The mean nearest-neighbour distance, ionisation energy and band gap of films that contain titanium from calculation

The table below collects the mean nearest-neighbour distance, ionisation energy and band gap of 11 films that contain titanium, all of which were calculated at the r2SCAN level with VASP 6.6.1.

```
crystal         crystal structure    film  mean nearest-neighbour distance (Å)  ionisation energy (eV)  band gap (eV)
TiCoSb(110)          half-Heusler   6.2 Å                                2.444                    4.33          0.147
TiCoBi(110)          half-Heusler   8.4 Å                                2.411                    4.30          0.386
HfTiS4(010)                    Pc  18.6 Å                                2.406                    6.23          0.888
TiSiC2(11-20)                P3m1   8.1 Å                                1.876                    4.41          1.211
Li2TiO3(010)                 C2/c   8.6 Å                                1.896                    6.68          2.582
MgTi2O5(001)                 Cmcm  10.0 Å                                1.845                    6.35          2.699
TiO2(010)                    Pbca  13.8 Å                                1.874                    8.12          2.722
SrCaTi2O6(100)              I-42m   8.1 Å                                1.990                    6.41          2.843
Sr2TiSnO6(100)               I4/m   8.4 Å                                2.043                    6.45          2.922
CdTiO3(10-11)                 R-3  13.0 Å                                1.929                    6.40          3.161
Zr2HfTiO8(010)               Cmmm   6.8 Å                                1.951                    7.65          3.870
```

TiCoBi(110) has the lowest ionisation energy in the table, 4.30 eV, whereas that of TiO2(010), 8.12 eV, is the highest. In most of these crystals a higher ionisation energy is matched by a larger band gap, although this holds as a tendency rather than a rule. One pair that goes against it is Li2TiO3(010) and CdTiO3(10-11). Although Li2TiO3(010) has the higher ionisation energy, 6.68 eV compared with 6.40 eV, its band gap of 2.582 eV is smaller than the 3.161 eV of CdTiO3(10-11). Averaged over the 7 crystals that contain oxygen, the ionisation energy is 6.87 eV, while the other crystals average 4.82 eV.